### Longitudinal speed of sound, mean nearest-neighbour distance and density of crystals of two elements

None of the values below were measured. The longitudinal speed of sound, mean nearest-neighbour distance and density of these 13 crystals of two elements were calculated with MEAM in LAMMPS 22 Jul 2025.

```
crystal   structure  longitudinal speed of sound (km/s)  mean nearest-neighbour distance (Å)  density (g/cm³)
SiC          P6_3mc                               11.36                                 1.89             3.22
Co2Ni3         Immm                                6.00                                 2.49             8.88
NiPd           C2/m                                5.07                                 2.59            10.48
NiPd3    Cu3Au type                                4.87                                 2.70            11.22
CoCu          Fd-3m                                5.72                                 2.54             8.76
CoCu           Imma                                5.60                                 2.54             8.74
AlCo      CsCl type                                7.13                                 2.48             6.10
NiPd         P4/nmm                                5.10                                 2.56            10.58
CoCu4          C2/m                                5.10                                 2.54             8.84
Ni3Cu    Cu3Au type                                5.65                                 2.51             8.94
Co2Cu     CdI2 type                                5.70                                 2.50             8.82
Ni5Pd2         C2/m                                5.36                                 2.57             9.82
Ni4Pd          C2/m                                5.50                                 2.50             9.58
```

By and large, the higher the longitudinal speed of sound, the smaller the mean nearest-neighbour distance. The tendency has exceptions, among them CoCu (Fd-3m) and Ni4Pd. Although the longitudinal speed of sound of CoCu (Fd-3m) is higher, at 5.72 km/s against 5.50 km/s, its mean nearest-neighbour distance is larger: 2.54 Å against 2.50 Å. SiC tops the list for longitudinal speed of sound with 11.36 km/s, while NiPd3 comes last with 4.87 km/s.